Maximum shift of a host atom, outward shift of the neighbours and density of states near the Fermi level, calculated with r2SCAN+D3(BJ)-ATM in the unnamed code, for 6 point defects in crystals that contain niobium. Values are below.

| crystal | crystal structure | defect | max. shift of a host atom (Å) | mean outward shift of neighbours (Å) | DOS within 0.4 eV of the Fermi level (states/eV per atom) |
|---|---|---|---|---|---|
| NbVN2 | P-6 | Nb-on-V antisite (site 2 of 3), cell of 36 atoms | 0.04 | 0.0 | 0.1 |
| Ta2Nb3N5 | P-6m2 | Nb vacancy (site 2 of 2), cell of 39 atoms | 0.16 | 0.1 | 0.2 |
| NbMoSe2S2 | P3m1 | Mo vacancy, cell of 23 atoms | 0.50 | 0.1 | 0.5 |
| NbN | NiAs type | N vacancy, cell of 35 atoms | 0.03 | 0.0 | 0.2 |
| NbSnS4 | P2/m | S vacancy (next to 2 Nb and 1 Sn), cell of 23 atoms | 0.51 | 0.4 | 0.3 |
| Nb15In | Pm-3m | Nb vacancy (site 2 of 4), cell of 31 atoms | 0.14 | -0.1 | 1.0 |

Trend: larger maximum shift of a host atom, larger outward shift of the neighbours. It holds for most rows, not all. Compare the Nb vacancy in Nb15In and the N vacancy in NbN. The Nb vacancy in Nb15In has the larger maximum shift of a host atom, 0.14 Å against 0.03 Å. But its outward shift of the neighbours is smaller, -0.1 Å against 0.0 Å. Maximum shift of a host atom runs from 0.03 Å for the N vacancy in NbN up to 0.51 Å for the S vacancy in NbSnS4.